For 6 crystals that contain tellurium, the effective electron mass, effective hole mass and band gap were calculated with revPBE using VASP, and the results are collected in the table below. The calculations were performed on crystal structures that had first been relaxed with PBE. It should be kept in mind that the mean atomic mass follows from the formula and is therefore not an outcome of the calculations. These results do not indicate whether all of the crystals can be made. Some of them remain purely theoretical.

| crystal | structure | electron mass (mₑ) | hole mass (mₑ) | band gap (eV) | mean atomic mass (u) |
|---|---|---|---|---|---|
| Ge5Te4S | Cm | 0.226 | 0.25 | 0.591 | 91 |
| Zn3Be2Te3Se2 | R3m | 0.142 | 0.29 | 0.901 | 75 |
| Zn3Be2Te3S2 | Cm | 0.179 | 0.29 | 0.583 | 66 |
| Zn6Be4Te6SeS3 | Pm | 0.175 | 0.29 | 0.616 | 68 |
| Zn6Be4Te6Se3S | Pm | 0.147 | 0.29 | 0.849 | 73 |
| Zn3Be2Te3SeS | Pm | 0.162 | 0.29 | 0.724 | 71 |

In most cases, a larger effective electron mass is accompanied by a smaller band gap. Compared with Zn3Be2Te3S2, Ge5Te4S has the larger effective electron mass (0.226 mₑ against 0.179 mₑ) and nevertheless the larger band gap (0.591 eV against 0.583 eV), contrary to the tendency. Among these crystals, the effective electron mass is largest for Ge5Te4S (0.226 mₑ) and smallest for Zn3Be2Te3Se2 (0.142 mₑ).